## Calculated band gaps for crystals that contain oxygen

Listed here are 8 crystals that contain oxygen together with their band gaps, which were obtained from optB88-vdW calculations in VASP. The geometries used here come from an earlier relaxation with HSE06. No calculation is involved in the mean atomic mass, which follows from the composition given by the formula.

```json
[
  {"crystal": "HfO2", "structure": "Pca2_1", "mean atomic mass (u)": 70.16, "band gap (eV)": 4.39},
  {"crystal": "Ta2O5", "structure": "Cmmm", "mean atomic mass (u)": 63.13, "band gap (eV)": 2.26},
  {"crystal": "Lu2ScAlO6", "structure": "C2/m", "mean atomic mass (u)": 51.79, "band gap (eV)": 3.97},
  {"crystal": "Sr2TiO4", "structure": "I4/mmm", "mean atomic mass (u)": 41.01, "band gap (eV)": 2.06},
  {"crystal": "ScAlIn2O6", "structure": "C2/m", "mean atomic mass (u)": 39.76, "band gap (eV)": 1.74},
  {"crystal": "Y2ScAlO6", "structure": "C2/m", "mean atomic mass (u)": 34.57, "band gap (eV)": 4.33},
  {"crystal": "Al3Si5N9O", "structure": "Pbcm", "mean atomic mass (u)": 20.19, "band gap (eV)": 1.44},
  {"crystal": "SiO2", "structure": "I-42d", "mean atomic mass (u)": 20.03, "band gap (eV)": 5.64}
]
```

Comparing the band gap with the mean atomic mass across the table reveals no systematic trend. For HfO2 and Y2ScAlO6, the band gap is nearly identical (4.39 eV and 4.33 eV), whereas the mean atomic mass differs markedly (70.16 u and 34.57 u).

Some of these crystals exist only on paper, and calculations of this kind cannot show whether all of them can be made.